A comparison of change in volume per atom, density of states near the Fermi level and distance to the site's neighbours among point defects in crystals that contain vanadium

Using PBEsol calculations run in the unnamed code, the change in volume per atom, density of states near the Fermi level and distance to the site's neighbours were determined for 12 point defects in crystals that contain vanadium. The results are shown below.

| crystal | crystal structure | defect | change in volume (%) | DOS within 0.4 eV of the Fermi level (states/eV per atom) | mean distance to neighbours (Å) |
|---|---|---|---|---|---|
| ZrV2 | I4_1/amd | Hf-doped, +2.4% biaxial strain in the (001) plane, cell of 24 atoms | -0.156 | 1.797 | 3.0387 |
| TaV2 | cubic Laves | Sc-doped, cell of 24 atoms | 1.011 | 1.438 | 2.9982 |
| V3Ni | Pm-3n | Mo-doped, cell of 32 atoms | 0.701 | 1.331 | 2.7041 |
| V3Ge | Pm-3n | 8.33% Mo | 1.123 | 1.187 | 2.7543 |
| VRh | P4/mmm | Mn-doped, cell of 32 atoms | -0.485 | 1.024 | 2.5932 |
| VPt3 | I4/mmm | 6.67% Au | 0.750 | 0.899 | 2.7672 |
| VCrAs2 | Pmc2_1 | 6.25% P | -0.799 | 0.804 | 2.5124 |
| V3Cu2 | I4/mmm | Pd-doped, cell of 25 atoms | 1.050 | 0.789 | 2.7207 |
| Ta2V3Mn | R-3m | 25% Ti | -0.681 | 0.649 | 2.9138 |
| TiV7Al4C4 | Pm | 14.3% Nb | 3.023 | 0.517 | 2.1302 |
| VB2 | P6/mmm | Hf-doped, cell of 24 atoms | 3.732 | 0.394 | 2.3530 |
| Hf5VC2N4 | Cm | Ta-doped, cell of 36 atoms | -0.368 | 0.309 | 2.2149 |

Neither a rising nor a falling tendency of the distance to the site's neighbours with the change in volume per atom can be made out in these data. The change in volume per atom ranges from -0.799 % for VCrAs2 with 6.25% P to 3.732 % for Hf-doped VB2.